**Volume per atom and density calculated for crystals of space group P-6m2**

For 8 crystals of space group P-6m2, the volume per atom and density are given in the following table. The values were obtained from calculations with PBE in VASP 6.6.1. The mean atomic mass is not calculated in the same way as the other columns. It is obtained from the formula alone.

| crystal | volume per atom (Å³) | mean atomic mass (u) | density (g/cm³) |
|---|---|---|---|
| NaH2 | 13.09 | 8.3 | 1.1 |
| CrCN | 8.71 | 26.0 | 5.0 |
| MgRuO | 13.57 | 47.1 | 5.8 |
| WTe3Cl2 | 29.93 | 106.3 | 5.9 |
| MoH3 | 6.91 | 24.7 | 5.9 |
| ZrSeBr | 22.14 | 83.4 | 6.3 |
| PdB3 | 8.75 | 34.7 | 6.6 |
| Ru3Mo2 | 14.58 | 99.0 | 11.3 |

For WTe3Cl2, the volume per atom is largest in the table, at 29.93 Å³. For MoH3, it is smallest, at 6.91 Å³. In general, the mean atomic mass tends to be higher where the volume per atom is larger. This is a tendency, not a strict rule. The trend does not hold everywhere. Compared with CrCN, NaH2 has a larger volume per atom (13.09 Å³ against 8.71 Å³), but its mean atomic mass is lower (8.3 u against 26.0 u).